# The substitution energy and density of states near the Fermi level of point defects in crystals that contain titanium

Calculations with PBE in GPAW supplied the substitution energy and density of states near the Fermi level of the 11 point defects in crystals that contain titanium shown in the table.

| crystal | crystal structure | defect | substitution energy (eV) | DOS within 0.4 eV of the Fermi level (states/eV per atom) |
|---|---|---|---|---|
| ZrTi2N3 | P-3m1 | Mo-doped, cell of 24 atoms | 2.8 | 0.400 |
| ZrTiN2 | Amm2 | Mo-doped, cell of 24 atoms | 2.7 | 0.412 |
| TiTaMo6 | P4/mmm | Mg-doped, cell of 32 atoms | 2.2 | 0.726 |
| ScTi3N4 | Pm-3m | Mg-doped, cell of 32 atoms | 1.5 | 0.361 |
| Ti3NbSi8 | Cm | Mo-doped, cell of 24 atoms | 1.3 | 0.407 |
| TiSi2 | Fddd | Mn-doped, cell of 36 atoms | 1.1 | 0.366 |
| TiAl10Mo | R-3 | Sn-doped, cell of 48 atoms | 0.7 | 0.385 |
| Ti2GaAs3 | P-6m2 | Be-doped, cell of 24 atoms | 0.5 | 0.565 |
| TiAs | P6_3/mmc | Hf-doped, cell of 32 atoms | -0.1 | 0.538 |
| TiWSi2 | P-6m2 | Mo-doped, cell of 36 atoms | -0.4 | 0.516 |
| TiIrO4 | Cmmm | In-doped, cell of 24 atoms | -1.7 | 0.383 |

Across the table, the density of states near the Fermi level and the substitution energy vary without a recognizable connection. The defects considered carry no charge, and the reference for their energies is exchange of atoms with the pure elements.